Comparing effective hole mass, effective electron mass and mean nearest-neighbour distance among crystals that contain bismuth

The table below lists the calculated effective hole mass, effective electron mass and mean nearest-neighbour distance of 11 crystals that contain bismuth, obtained with PBEsol in the unnamed plane-wave code. Unlike the other columns, the mean atomic mass comes from the formula alone rather than from the calculations.

\begin{tabular}{lrrrrr}
\hline
crystal & structure & hole mass (mₑ) & electron mass (mₑ) & mean atomic mass (u) & mean nearest-neighbour distance (Å) \\
\hline
InBiC3N6 & R3c & 2.4 & 1.288 & 40.4 & 1.43 \\
ScAl2BiO6 & I-42m & 1.0 & 0.309 & 40.4 & 1.96 \\
Li2NbBiO6 & R-3 & 2.0 & 0.697 & 41.2 & 1.97 \\
NbBiO4 & Cmmm & 0.4 & 0.530 & 61.0 & 2.04 \\
GaBiO3 & R32 & 1.1 & 0.446 & 65.3 & 2.08 \\
YBiSbBrO4 & I4/mmm & 1.0 & 0.234 & 70.4 & 2.32 \\
Al6BiSbAs4 & C222 & 0.2 & 0.103 & 66.0 & 2.51 \\
CaMgBiF & P4/nmm & 0.4 & 0.216 & 73.1 & 2.66 \\
BiTeF & P6\_3mc & 0.5 & 0.268 & 118.5 & 2.68 \\
Bi2SeS2 & Pnma & 1.2 & 0.304 & 112.2 & 2.70 \\
CaMg2Bi2 & P-3m1 & 0.1 & 0.041 & 101.3 & 2.99 \\
\hline
\end{tabular}

- There is a general trend for the mean atomic mass to be higher where the mean nearest-neighbour distance is larger.
- Still, there are departures from the trend, such as CaMg2Bi2 and BiTeF. Here CaMg2Bi2 has the larger mean nearest-neighbour distance, at 2.99 Å against 2.68 Å, while its mean atomic mass is lower, at 101.3 u against 118.5 u.
- At one end of the range sits CaMg2Bi2, with a mean nearest-neighbour distance of 2.99 Å. At the other end is InBiC3N6, with 1.43 Å.
- Compare CaMgBiF (mean nearest-neighbour distance 2.66 Å, mean atomic mass 73.1 u) with BiTeF (mean nearest-neighbour distance 2.68 Å, mean atomic mass 118.5 u): nearly equal in mean nearest-neighbour distance, yet clearly apart in mean atomic mass.